### Point defects in crystals that contain zinc and their calculated distance to the site's neighbours, maximum gap near the Fermi level and change in volume per atom

Using GPAW with PBEsol, the distance to the site's neighbours, maximum gap near the Fermi level and change in volume per atom were calculated for 13 point defects in crystals that contain zinc, and the results are collected below.

| crystal | crystal structure | defect | mean distance to neighbours (Å) | max. gap near the Fermi level (eV) | change in volume (%) |
|---|---|---|---|---|---|
| MgZn5O6 | P3m1 | Cl-doped, cell of 36 atoms | 2.42 | 0.71 | 3.936 |
| MgZnSiO4 | I2_12_12_1 | Cd-doped, cell of 28 atoms | 2.16 | 3.09 | 2.554 |
| MgZn2CdSe4 | Pm | 25% Ga | 2.58 | 0.54 | 2.553 |
| Zn4Te3Se | Amm2 | 12.5% Ga | 2.67 | 0.22 | 2.324 |
| ZnS | P6_3mc | 5.56% Cl | 2.52 | 1.80 | 2.103 |
| Zn4TeSeS2 | Pmm2 | 12.5% Cl, −3% biaxial strain in the (010) plane | 2.55 | 0.73 | 1.985 |
| Zn2BeS3 | P3m1 | 5.56% In | 2.53 | 2.19 | 1.682 |
| ZnCdTe2 | P-4m2 | 12.5% Bi | 2.73 | 0.23 | 0.657 |
| ZnTe | P6_422 | 8.33% Bi | 2.67 | 0.29 | 0.535 |
| ZnSe | wurtzite | As-doped, cell of 36 atoms | 2.38 | 1.16 | -0.119 |
| Zn2HgTe2Se | I-4m2 | Li-doped, cell of 30 atoms | 2.65 | 0.52 | -1.702 |
| ZnCdSe2 | P-4m2 | 12.5% Cu | 2.40 | 0.63 | -2.186 |
| Zn2TeSe | P3m1 | P-doped, cell of 36 atoms | 2.30 | 0.59 | -2.290 |

As a rule, though not without exception, the crystals with a larger distance to the site's neighbours show a smaller maximum gap near the Fermi level. The tendency does not hold for Zn2BeS3 with 5.56% In and P-doped Zn2TeSe. Although Zn2BeS3 with 5.56% In has a larger distance to the site's neighbours (2.53 Å, against 2.30 Å for P-doped Zn2TeSe), its maximum gap near the Fermi level of 2.19 eV is larger than the 0.59 eV of P-doped Zn2TeSe.